Minimum optical phonon frequency and band gap for crystals of space group P-3m1

Listed below are 12 crystals of space group P-3m1. For each, the minimum optical phonon frequency and band gap were calculated with LDA, using VASP 6.6.1.

| crystal | min. optical phonon at Γ (cm⁻¹) | band gap (eV) |
|---|---|---|
| Sr2CaF6 | 84.2 | 6.865 |
| Gd2O3 | 106.9 | 2.790 |
| Ca2CdO3 | 114.3 | 2.578 |
| Ga2O3 | -79.0 | 2.317 |
| Gd2SO2 | 108.4 | 1.762 |
| BaCa2Bi2 | 55.7 | 1.004 |
| MgBe2P2 | 162.5 | 0.497 |
| Pd3Ir | 70.8 | 0.000 |
| Sc2VN3 | 178.1 | 0.000 |
| HfSeS | 24.1 | 0.000 |
| Mg2CuO3 | -45.7 | 0.000 |
| HfTi2CN2 | 139.6 | 0.000 |

The band gap and the minimum optical phonon frequency show no clear relation in this table. The largest value of the minimum optical phonon frequency is 178.1 cm⁻¹, for Sc2VN3. The smallest is -79.0 cm⁻¹, for Ga2O3.

The phonon frequencies below follow the usual convention for imaginary modes. A negative value marks an imaginary frequency. It means the structure, in this form, is not stable.